Results for films with (11-20) faces that contain sulfur: band gap, electron affinity and mean nearest-neighbour distance

Here the calculated band gap, electron affinity and mean nearest-neighbour distance are shown for 8 films with (11-20) faces that contain sulfur. The values come from PBEsol calculations carried out in Quantum ESPRESSO.

```
crystal            crystal structure   film  band gap (eV)  electron affinity (eV)  mean nearest-neighbour distance (Å)
CdPb3S4(11-20)                  R-3m  6.1 Å           0.35                    4.40                                 2.62
CdS(11-20)                  wurtzite  6.2 Å           2.01                    4.07                                 2.47
Cd2SeS(11-20)                   P3m1  8.4 Å           1.69                    4.28                                 2.51
CdZnS2(11-20)                    R3m  9.9 Å           1.86                    4.11                                 2.34
Sn5Se4S(11-20)                  R-3m  8.4 Å           0.67                    3.88                                 2.73
Zn3Cd2SeS4(11-20)                R3m  4.0 Å           2.32                    3.67                                 2.32
Pb2SeS(11-20)                   R-3m  4.2 Å           1.64                    3.18                                 2.72
CdHg2S3(11-20)                  P3m1  6.2 Å           1.08                    4.53                                 2.48
```

- Across most of the table, the crystals with a larger mean nearest-neighbour distance are the ones with a smaller band gap.
- One exception is CdS(11-20) compared with CdZnS2(11-20): its mean nearest-neighbour distance is larger, 2.47 Å against 2.34 Å, but its band gap of 2.01 eV is larger than the 1.86 eV of CdZnS2(11-20).
- Although CdS(11-20) and CdHg2S3(11-20) are close in mean nearest-neighbour distance (2.47 Å and 2.48 Å), their band gap is clearly not the same, at 2.01 eV for CdS(11-20) and 1.08 eV for CdHg2S3(11-20).